Crystals that contain tungsten: density and density of states near the Fermi level

Calculations with LDA in SIESTA 5.4.2 gave density and density of states near the Fermi level for 7 crystals that contain tungsten, as tabulated below.

| crystal | density (g/cm³) | DOS within 0.2 eV of the Fermi level (states/eV per atom) |
|---|---|---|
| WMoO5 (Amm2) | 6.63 | 0.290 |
| WMo (R-3m) | 14.82 | 0.752 |
| Fe7W (Im-3m) | 10.72 | 0.651 |
| TiWCN (R3m) | 10.98 | 0.337 |
| BaWO3 (cubic perovskite) | 9.59 | 0.318 |
| AgW3 (Fm-3m) | 17.45 | 1.164 |
| CrW2CN2 (Amm2) | 13.65 | 0.433 |

The table shows a tendency for density to be higher where density of states near the Fermi level is higher. An exception: Fe7W has a density of states near the Fermi level of 0.651 states/eV per atom against 0.337 states/eV per atom for TiWCN, so the higher value, but a density of 10.72 g/cm³ against 10.98 g/cm³, which is lower. At the top of the density range is AgW3 with 17.45 g/cm³. At the bottom is WMoO5 with 6.63 g/cm³.